Listed here are 17 films with (001) faces with their surface energy and work function. The values were calculated with PBEsol, using GPAW.

| crystal | crystal structure | film | surface energy (J/m²) | work function (eV) |
|---|---|---|---|---|
| HfSnSe4(001) | I4_1/a | 6.9 Å | 0.478 | 5.86 |
| ScB12(001) | Fm-3m | 11.1 Å | 3.970 | 5.45 |
| CoRh(001) | P2/m | 12.6 Å | 2.292 | 5.12 |
| Ni4Mo(001) | I4/m | 3.5 Å | 2.898 | 4.99 |
| SnAs(001) | rock salt | 11.4 Å | 0.434 | 4.66 |
| NiSi(001) | Pmmn | 9.4 Å | 2.142 | 4.58 |
| Ag(001) | fcc | 8.1 Å | 1.117 | 4.36 |
| HfTa2Si4Ge2(001) | C222 | 20.1 Å | 2.695 | 4.32 |
| ZrGe2(001) | Cmcm | 9.4 Å | 1.418 | 4.25 |
| HfPtSi(001) | Pnma | 11.3 Å | 2.616 | 4.21 |
| In(001) | I4/mmm | 6.8 Å | 0.498 | 4.19 |
| Al2Ga(001) | C2/c | 11.5 Å | 0.859 | 4.18 |
| Ti2Si3Ge(001) | P2/c | 4.3 Å | 1.916 | 4.03 |
| Mo(001) | bcc | 9.4 Å | 3.530 | 3.96 |
| NbH(001) | I4/mmm | 5.9 Å | 2.733 | 3.94 |
| TiNbN2(001) | I4_1/amd | 4.3 Å | 1.500 | 2.96 |
| Ca2CuO3(001) | Immm | 18.1 Å | 0.858 | 2.72 |

In this table the highest surface energy belongs to ScB12(001) (3.970 J/m²) and the lowest to SnAs(001) (0.434 J/m²). Sorting the crystals by surface energy leaves the work function without any clear pattern. Al2Ga(001) and Ca2CuO3(001) have almost the same surface energy (0.859 J/m² and 0.858 J/m²), but their work functions differ clearly: 4.18 eV against 2.72 eV.